Point defects in crystals that contain ruthenium: maximum shift of a host atom and defect formation energy

For 13 point defects in crystals that contain ruthenium, the maximum shift of a host atom and defect formation energy given here were calculated with PBEsol, using VASP.

```json
[
  {"crystal": "Ru4Si3Ge", "crystal structure": "R3", "defect": "Ge-on-Si antisite, cell of 32 atoms", "max. shift of a host atom (Å)": 0.05, "defect formation energy (eV)": 0.8},
  {"crystal": "NbIrRu2", "crystal structure": "P4/mmm", "defect": "Ru vacancy, cell of 31 atoms", "max. shift of a host atom (Å)": 0.03, "defect formation energy (eV)": 2.7},
  {"crystal": "ZrRuP", "crystal structure": "P-62m", "defect": "P vacancy (next to 6 Ru and 3 Zr), cell of 26 atoms", "max. shift of a host atom (Å)": 0.44, "defect formation energy (eV)": 2.7},
  {"crystal": "Al4CuRu", "crystal structure": "R-3m", "defect": "Ru-on-Cu antisite, cell of 24 atoms", "max. shift of a host atom (Å)": 0.04, "defect formation energy (eV)": -0.1},
  {"crystal": "Pt5Ru3", "crystal structure": "C2/m", "defect": "Ru vacancy (next to 4 Pt and 8 Ru), cell of 23 atoms", "max. shift of a host atom (Å)": 0.10, "defect formation energy (eV)": 2.2},
  {"crystal": "RuSi", "crystal structure": "CsCl type", "defect": "C interstitial, cell of 33 atoms", "max. shift of a host atom (Å)": 0.33, "defect formation energy (eV)": 3.8},
  {"crystal": "Ti5NbRu6", "crystal structure": "I4/mmm", "defect": "Ti vacancy (site 2 of 3), cell of 23 atoms", "max. shift of a host atom (Å)": 0.11, "defect formation energy (eV)": 3.5},
  {"crystal": "RuAs2", "crystal structure": "Pnnm", "defect": "As interstitial, cell of 25 atoms", "max. shift of a host atom (Å)": 1.37, "defect formation energy (eV)": 5.4},
  {"crystal": "Al2Ru", "crystal structure": "I4/mmm", "defect": "Al-on-Ru antisite, cell of 27 atoms", "max. shift of a host atom (Å)": 0.05, "defect formation energy (eV)": 0.6},
  {"crystal": "TiRuTe", "crystal structure": "half-Heusler", "defect": "Ru-on-Te antisite, cell of 24 atoms", "max. shift of a host atom (Å)": 0.11, "defect formation energy (eV)": 4.1},
  {"crystal": "Ir3RuO8", "crystal structure": "Immm", "defect": "O vacancy (site 1 of 3), cell of 23 atoms", "max. shift of a host atom (Å)": 0.18, "defect formation energy (eV)": 3.7},
  {"crystal": "TaRuSb", "crystal structure": "half-Heusler", "defect": "Ta-on-Sb antisite, cell of 24 atoms", "max. shift of a host atom (Å)": 0.09, "defect formation energy (eV)": 2.3},
  {"crystal": "AlRu", "crystal structure": "R-3m", "defect": "Ru vacancy, +1% biaxial strain in the (111) plane, cell of 31 atoms", "max. shift of a host atom (Å)": 0.02, "defect formation energy (eV)": 1.7}
]
```

Taken as a whole, the table shows a tendency for the defect formation energy to be higher in crystals whose maximum shift of a host atom is larger. For the P vacancy in ZrRuP (maximum shift of a host atom 0.44 Å, defect formation energy 2.7 eV) and the Ru-on-Te antisite in TiRuTe (maximum shift of a host atom 0.11 Å, defect formation energy 4.1 eV), the tendency fails: the larger maximum shift of a host atom belongs to the P vacancy in ZrRuP, yet its defect formation energy is lower. The Ge-on-Si antisite in Ru4Si3Ge and the Ru vacancy in NbIrRu2 form a further exception. The maximum shift of a host atom of the Ge-on-Si antisite in Ru4Si3Ge is larger (0.05 Å versus 0.03 Å), while its defect formation energy (0.8 eV) is lower than that of the Ru vacancy in NbIrRu2 (2.7 eV). Defect energies are for neutral defects, with atoms exchanged with the pure elements.